**Crystals that contain lutetium: calculated formation energy and band gap**

Table 1 gives calculated values of formation energy and band gap for 13 crystals that contain lutetium. The calculations used r2SCAN and were run in GPAW. The mean atomic mass is not a calculated result. It follows directly from the chemical formula.

```
crystal     structure  formation energy (eV/atom)  mean atomic mass (u)  band gap (eV)
LuYO3             R32                     -3.8299                  62.4          4.849
LuYAl2O6        I-42m                     -3.5364                  41.4          4.355
LuTaO4             Pc                     -3.4851                  70.0          4.114
LuScTi2O7        C2/c                     -3.5596                  38.9          4.077
Lu4Ti3O12         R-3                     -3.5745                  54.5          3.124
LuAl2BiO6       Fm-3m                     -2.7497                  53.4          2.943
Lu2Y2S5O           C2                     -2.5644                  70.4          2.724
LuCoCuP2        I-4m2                     -0.7683                  71.9          0.000
LuTaZnPt         P4mm                     -0.4480                 154.1          0.000
LuNi2Ge2       I4/mmm                     -0.6554                  87.5          0.000
LuPO3            R-3c                     -2.1225                  50.8          0.000
Lu2C3           I-43d                     -0.4387                  77.2          0.000
Lu2GaInSe6      P-3m1                     -1.0524                 100.8          0.000
```

Crystals with a larger band gap tend to have a lower formation energy. One exception concerns LuYAl2O6 and Lu4Ti3O12. Of the two, LuYAl2O6 has the larger band gap, at 4.355 eV compared with 3.124 eV. Its formation energy of -3.5364 eV/atom is nevertheless higher than the -3.5745 eV/atom found for Lu4Ti3O12. Averaged over the 8 crystals that contain oxygen, the band gap is 3.273 eV. For the rest of the table the mean is 0.000 eV.